**Estimated Vickers hardness and maximum zone-centre phonon frequency without LO shift across crystals of space group R3m**

For 18 crystals of space group R3m, the estimated Vickers hardness and maximum zone-centre phonon frequency without LO shift were calculated with PET-OMAD-S, using UPET. The results are collected in the table that follows. Unlike the other columns, the mean atomic mass was not calculated but derived from each formula.

```json
[
  {"crystal": "AlN", "estimated Vickers hardness (GPa)": 17.46, "max. phonon at Γ, no LO shift (cm⁻¹)": 836.06, "mean atomic mass (u)": 20.5},
  {"crystal": "AlGaB2N4", "estimated Vickers hardness (GPa)": 20.32, "max. phonon at Γ, no LO shift (cm⁻¹)": 1150.71, "mean atomic mass (u)": 21.8},
  {"crystal": "Si6GeC7", "estimated Vickers hardness (GPa)": 25.59, "max. phonon at Γ, no LO shift (cm⁻¹)": 891.05, "mean atomic mass (u)": 23.2},
  {"crystal": "AlB3As2P2", "estimated Vickers hardness (GPa)": 11.94, "max. phonon at Γ, no LO shift (cm⁻¹)": 743.72, "mean atomic mass (u)": 33.9},
  {"crystal": "AlBSbP", "estimated Vickers hardness (GPa)": 7.89, "max. phonon at Γ, no LO shift (cm⁻¹)": 669.44, "mean atomic mass (u)": 47.6},
  {"crystal": "Al7SbAs5P", "estimated Vickers hardness (GPa)": 5.20, "max. phonon at Γ, no LO shift (cm⁻¹)": 432.07, "mean atomic mass (u)": 51.2},
  {"crystal": "Al5SbAs4", "estimated Vickers hardness (GPa)": 4.98, "max. phonon at Γ, no LO shift (cm⁻¹)": 369.79, "mean atomic mass (u)": 55.6},
  {"crystal": "Al3InBAs5", "estimated Vickers hardness (GPa)": 5.22, "max. phonon at Γ, no LO shift (cm⁻¹)": 615.17, "mean atomic mass (u)": 58.1},
  {"crystal": "Ga3In2P5", "estimated Vickers hardness (GPa)": 5.41, "max. phonon at Γ, no LO shift (cm⁻¹)": 365.00, "mean atomic mass (u)": 59.4},
  {"crystal": "AlIn4P5", "estimated Vickers hardness (GPa)": 4.92, "max. phonon at Γ, no LO shift (cm⁻¹)": 426.87, "mean atomic mass (u)": 64.1},
  {"crystal": "GaInAsN", "estimated Vickers hardness (GPa)": 2.48, "max. phonon at Γ, no LO shift (cm⁻¹)": 476.66, "mean atomic mass (u)": 68.4},
  {"crystal": "In4SbP3", "estimated Vickers hardness (GPa)": 3.39, "max. phonon at Γ, no LO shift (cm⁻¹)": 317.03, "mean atomic mass (u)": 84.2},
  {"crystal": "AlIn4As5", "estimated Vickers hardness (GPa)": 3.93, "max. phonon at Γ, no LO shift (cm⁻¹)": 346.65, "mean atomic mass (u)": 86.1},
  {"crystal": "Ge7Sn3", "estimated Vickers hardness (GPa)": 4.18, "max. phonon at Γ, no LO shift (cm⁻¹)": 261.39, "mean atomic mass (u)": 86.5},
  {"crystal": "GaIn4SbAs4", "estimated Vickers hardness (GPa)": 3.94, "max. phonon at Γ, no LO shift (cm⁻¹)": 240.86, "mean atomic mass (u)": 95.0},
  {"crystal": "Ga2In2Sb3P", "estimated Vickers hardness (GPa)": 3.17, "max. phonon at Γ, no LO shift (cm⁻¹)": 328.02, "mean atomic mass (u)": 95.7},
  {"crystal": "GaInSb2", "estimated Vickers hardness (GPa)": 3.46, "max. phonon at Γ, no LO shift (cm⁻¹)": 201.28, "mean atomic mass (u)": 107.0},
  {"crystal": "AlIn4Sb5", "estimated Vickers hardness (GPa)": 3.26, "max. phonon at Γ, no LO shift (cm⁻¹)": 306.32, "mean atomic mass (u)": 109.5}
]
```

The table points to an inverse tendency: the mean atomic mass mostly declines as the estimated Vickers hardness grows. The tendency does not hold everywhere. For GaIn4SbAs4, the estimated Vickers hardness is 3.94 GPa, above the 2.48 GPa of GaInAsN, but the mean atomic mass of GaIn4SbAs4, 95.0 u, is higher than that of GaInAsN, 68.4 u. A further departure from the trend concerns Si6GeC7 and AlN. Although the estimated Vickers hardness of Si6GeC7 is higher, at 25.59 GPa compared with 17.46 GPa, its mean atomic mass is higher, with 23.2 u against 20.5 u for AlN. Averaged over the 10 crystals that contain indium, the estimated Vickers hardness is 3.92 GPa. For the remainder, the average is 12.20 GPa. In the series AlIn4P5 4.92 GPa, AlIn4As5 3.93 GPa, AlIn4Sb5 3.26 GPa, only one element changes, moving down a group of the periodic table, and the estimated Vickers hardness falls at every step. Among these crystals, Si6GeC7 has the highest estimated Vickers hardness, at 25.59 GPa, and GaInAsN the lowest, at 2.48 GPa.